Here you find 11 films that contain selenium. For each of them, the minimum direct gap, ionisation energy and mean nearest-neighbour distance were calculated with PBEsol in Quantum ESPRESSO 7.5, and the table shows the results.

| crystal | crystal structure | film | minimum direct gap (eV) | ionisation energy (eV) | mean nearest-neighbour distance (Å) |
|---|---|---|---|---|---|
| Hf2Ti2SeO7(100) | – | 8 Å, Se at the surface | 2.60 | 7.03 | 1.95 |
| OsSe2(001) | – | 9 Å, Se at the surface | 0.24 | 4.82 | 2.39 |
| Zn3BeSeS3(11-20) | R3m | 9.4 Å | 2.45 | 5.90 | 2.22 |
| Si5Se2O8(001) | – | 9 Å, Se at the surface | 2.43 | 6.48 | 1.68 |
| Hg5Se2S3(11-20) | R3m | 4.2 Å | 1.26 | 5.39 | 2.47 |
| Sc2GeTe2Se2(010) | Imm2 | 8.5 Å | 0.68 | 4.77 | 2.66 |
| Cd3HgTe3Se(11-20) | R3m | 9.1 Å | 1.14 | 5.27 | 2.71 |
| Sn4PbSe5(110) | I4/mmm | 6.0 Å | 0.55 | 3.99 | 2.74 |
| Pb2TeSe(110) | Pmc2_1 | 6.3 Å | 0.94 | 4.49 | 2.90 |
| ZnCd2SeS2(100) | I-4m2 | 4.1 Å | 1.93 | 5.62 | 2.37 |
| LaSeF(11-20) | P6_3/mmc | 4.2 Å | 1.85 | 5.89 | 2.52 |

On the whole, the minimum direct gap rises with the ionisation energy: where the ionisation energy is higher, the minimum direct gap is mostly larger too. Not every pair fits. Take OsSe2(001) (ionisation energy 4.82 eV, minimum direct gap 0.24 eV) and Pb2TeSe(110) (ionisation energy 4.49 eV, minimum direct gap 0.94 eV): OsSe2(001) has the higher ionisation energy, yet its minimum direct gap is smaller. The minimum direct gap ranges from 0.24 eV for OsSe2(001) to 2.60 eV for Hf2Ti2SeO7(100).